## Films with (001) faces: minimum direct gap, electron affinity and ionisation energy

For 16 films with (001) faces, VASP calculations at the r2SCAN level give the minimum direct gap, electron affinity and ionisation energy shown below. Before these calculations, each structure was relaxed with PBEsol.

```
crystal,crystal structure,film,minimum direct gap (eV),electron affinity (eV),ionisation energy (eV)
MgS(001),–,"10 Å, Mg at the surface",4.04,2.2,5.8
NaBr(001),rock salt,14.8 Å,5.09,1.6,6.7
PbTe(001),rock salt,9.6 Å,1.03,3.6,4.6
TiSiO4(001),P2_1,4.8 Å,1.27,5.2,6.5
BaH2(001),Pnma,7.8 Å,3.23,0.8,3.9
CaCl2(001),–,"10 Å, Ca at the surface",5.82,1.3,7.1
TaNO(001),C2/m,19.2 Å,2.17,4.3,6.3
CsI(001),rock salt,11.4 Å,4.63,1.1,5.7
MgO(001),rock salt,12.6 Å,4.32,1.2,5.5
PtSb2(001),Pa-3,12.9 Å,0.28,4.6,4.8
Si5Se2O8(001),–,"9 Å, Se at the surface",2.92,3.9,6.8
AlN(001),rock salt,12.2 Å,3.85,1.1,4.9
In3Tl2I5(001),–,"12 Å, Tl at the surface",1.86,3.3,5.1
Na2S(001),Pnma,16.6 Å,2.49,1.6,4.1
CaTiO3(001),Pnma,10.7 Å,3.19,3.2,6.4
ZnO(001),rock salt,12.8 Å,2.88,3.9,5.3
```

Crystals with a larger electron affinity mostly have a smaller minimum direct gap. NaBr(001) and BaH2(001) break the pattern. The electron affinity of NaBr(001) is larger (1.6 eV against 0.8 eV), but its minimum direct gap is larger (5.09 eV against 3.23 eV). Mean electron affinity: 3.6 eV for the 6 crystals that contain oxygen, 2.1 eV for the rest.